## Computed bulk modulus, formation energy and electronic permittivity for a set of crystals that contain chlorine

Using the unnamed code, we computed the bulk modulus, formation energy and electronic permittivity of 9 crystals that contain chlorine at the PBE+D3(BJ) level. The results are listed in the table.

| crystal | bulk modulus (GPa) | formation energy (eV/atom) | electronic relative permittivity |
|---|---|---|---|
| Al2PBrCl2 (P2/m) | 14.1 | -1.075 | 3.86 |
| Zr2TiSnN4Cl4 (Fmm2) | 39.8 | -1.359 | 6.15 |
| MgZnCl4 (C2/m) | 22.9 | -1.603 | 3.21 |
| ScTaCl8 (P2) | 11.7 | -1.731 | 3.53 |
| ZrHfCl8 (P2) | 10.8 | -1.943 | 3.28 |
| HfCl4 (P2/c) | 10.8 | -1.951 | 3.22 |
| CaMg3Cl8 (C2/m) | 20.2 | -2.130 | 2.87 |
| LuYCl6 (C2) | 12.2 | -2.401 | 2.96 |
| Ca3MgCl8 (C2/m) | 18.0 | -2.403 | 2.81 |

In general, the electronic permittivity increases with the formation energy, so that a higher formation energy mostly goes along with a higher electronic permittivity. For MgZnCl4 and ZrHfCl8 the trend is reversed: MgZnCl4 has the higher formation energy of the two (-1.603 eV/atom against -1.943 eV/atom), while its electronic permittivity is lower (3.21 against 3.28). Among the crystals considered, Zr2TiSnN4Cl4 has the highest electronic permittivity (6.15), whereas Ca3MgCl8 has the lowest electronic permittivity (2.81).